# Calculated ionisation energy, band gap and electron affinity for films with (010) faces

The values of ionisation energy, band gap and electron affinity shown here for 12 films with (010) faces come from HSE03 calculations carried out in VASP. The geometries used here come from an earlier relaxation with r2SCAN.

| crystal | crystal structure | film | ionisation energy (eV) | band gap (eV) | electron affinity (eV) |
|---|---|---|---|---|---|
| ScOF(010) | P2_1/c | 7.7 Å | 4.6 | 3.325 | 1.2 |
| YScN2(010) | C2/m | 9.9 Å | 3.6 | 1.450 | 2.1 |
| Sc4AlN5(010) | Immm | 4.4 Å | 3.9 | 1.685 | 2.3 |
| Sc3AlN4(010) | C2/m | 7.7 Å | 3.8 | 1.452 | 2.4 |
| HfGeN2O(010) | Cc | 12.3 Å | 5.4 | 2.713 | 2.7 |
| Ga3AsN2(010) | Cmc2_1 | 8.9 Å | 5.6 | 1.907 | 3.7 |
| AlGa2B3N6(010) | Cm | 4.3 Å | 5.5 | 1.655 | 3.9 |
| GaIn2Sb3(010) | Imm2 | 13.5 Å | 4.7 | 0.751 | 3.9 |
| Ga2InAs3(010) | Imm2 | 12.5 Å | 5.2 | 1.219 | 4.0 |
| Al2InSb3(010) | Imm2 | 20.0 Å | 5.0 | 1.016 | 4.0 |
| SiGeSnN4(010) | P2_1/m | 6.3 Å | 6.5 | 1.509 | 5.0 |
| TiSiO4(010) | Cmmm | 12.6 Å | 8.5 | 2.305 | 6.2 |

There is a general tendency here: where the ionisation energy is higher, the electron affinity is usually larger as well. Comparing Ga3AsN2(010) and Al2InSb3(010) shows an exception. The ionisation energy is higher for Ga3AsN2(010) (5.6 eV) than for Al2InSb3(010) (5.0 eV). The electron affinity, however, is smaller for Ga3AsN2(010) (3.7 eV) than for Al2InSb3(010) (4.0 eV).